A table of density of states near the Fermi level and defect formation energy for point defects in crystals that contain titanium

Listed in the table are the density of states near the Fermi level and defect formation energy of 18 point defects in crystals that contain titanium, computed with r2SCAN using the unnamed code.

| crystal | crystal structure | defect | DOS within 0.4 eV of the Fermi level (states/eV per atom) | defect formation energy (eV) |
|---|---|---|---|---|
| Ti3Al2Mo | P-3m1 | Al vacancy, cell of 53 atoms | 0.575 | 2.9 |
| Ti4Si3Ge | P2/m | Ti vacancy (site 1 of 2), cell of 31 atoms | 0.570 | 1.8 |
| TiTaC | Imma | Ta interstitial, cell of 25 atoms | 0.518 | 8.4 |
| TiPdSi2 | Pmc2_1 | Si vacancy (next to 3 Pd, 2 Si and 4 Ti), cell of 31 atoms | 0.503 | 1.0 |
| TiCrC2 | R-3m | Ti-on-Cr antisite, cell of 28 atoms | 0.484 | -2.2 |
| NaTiO2 | R3m | Na vacancy, cell of 27 atoms | 0.444 | 0.0 |
| TiVGe4 | F222 | Ti-on-V antisite, cell of 36 atoms | 0.403 | -1.0 |
| TiVSi2Ge2 | F222 | Ge-on-Ti antisite, cell of 36 atoms | 0.398 | 5.3 |
| TiSi | Pnma | H interstitial, cell of 33 atoms | 0.365 | 0.2 |
| ZrTiSi2 | Pmc2_1 | Zr-on-Ti antisite, cell of 32 atoms | 0.334 | -0.4 |
| Ti2HgC2 | P4mm | C-on-Hg antisite, cell of 40 atoms | 0.325 | 2.7 |
| TiTaNb2C4 | P2/m | Ta-on-Nb antisite (site 2 of 2), cell of 32 atoms | 0.320 | -0.1 |
| TiSiGe | Fdd2 | H interstitial, cell of 37 atoms | 0.315 | 0.5 |
| ZrTiSi4 | F222 | C interstitial, cell of 37 atoms | 0.290 | 1.7 |
| Ti4TaC4 | I4/m | C interstitial, cell of 37 atoms | 0.288 | -2.6 |
| TiTaSi4 | F222 | Ti vacancy, cell of 47 atoms | 0.279 | 4.0 |
| Ba2TiNbO6 | P4/mmm | Ti-on-Ba antisite, cell of 30 atoms | 0.270 | 4.0 |
| ZrTi2C3 | P-3m1 | C vacancy (next to 3 Ti and 3 Zr), cell of 23 atoms | 0.224 | 1.3 |

The density of states near the Fermi level and the defect formation energy seem to vary independently in this set of crystals, with no clear pattern linking them. At one end of the range is the Ta interstitial in TiTaC, whose defect formation energy is highest in the table at 8.4 eV, and at the other end is the C interstitial in Ti4TaC4, whose defect formation energy is lowest, at -2.6 eV. The defects are taken as neutral. Their energies are given for atoms exchanged with the pure elements.